### Calculated minimum direct gaps for crystals that contain oxygen

Using CP2K at the PBEsol level, we have calculated the minimum direct gaps of 13 crystals that contain oxygen, and the table below sets them side by side. All crystal structures had first been relaxed with r2SCAN, and the calculations were then carried out on those structures. Only the mean atomic mass stands apart from the calculated values, because it is determined by the formula. Whether all of these crystals can be made is not something calculations of this kind reveal, and some exist only on paper.

```
crystal     structure  mean atomic mass (u)  minimum direct gap (eV)
MgSO4            Cmcm                    20                    5.654
LuAlO3           Imma                    50                    4.430
Sr2ZrGeO6       Fm-3m                    44                    4.211
SrHfO3         I4/mcm                    63                    4.162
K2MgC2O6         R-3m                    20                    3.984
NbAlO4            P-1                    31                    2.952
LuYO3            R-3c                    62                    2.901
HfTi3O8            Cm                    38                    2.539
Sr2ZrPbO6        I4/m                    57                    2.466
In6WO12           R-3                    56                    2.022
Cs2O             Pnma                    94                    1.569
ZrTi2Pb3O9     P4/mmm                    64                    1.474
ScNbPb2O6      P4/mmm                    65                    1.229
```

In most cases, a crystal with a larger minimum direct gap has a lower mean atomic mass, though this should be read as a tendency rather than a strict rule. Looking closely, SrHfO3 and HfTi3O8 do not fit the pattern. The minimum direct gap is 4.162 eV for SrHfO3 and 2.539 eV for HfTi3O8, while the mean atomic mass is 63 u for SrHfO3 and 38 u for HfTi3O8, so the mean atomic mass of SrHfO3 is higher. The 3 crystals that contain lead have a mean minimum direct gap of 1.723 eV, while the remaining ones average 3.442 eV. Although the minimum direct gap of NbAlO4, 2.952 eV, is close to that of LuYO3, 2.901 eV, the mean atomic mass of the two is clearly different: 31 u against 62 u. Of the crystals in the table, MgSO4 has the largest minimum direct gap, 5.654 eV, and ScNbPb2O6 the smallest, 1.229 eV.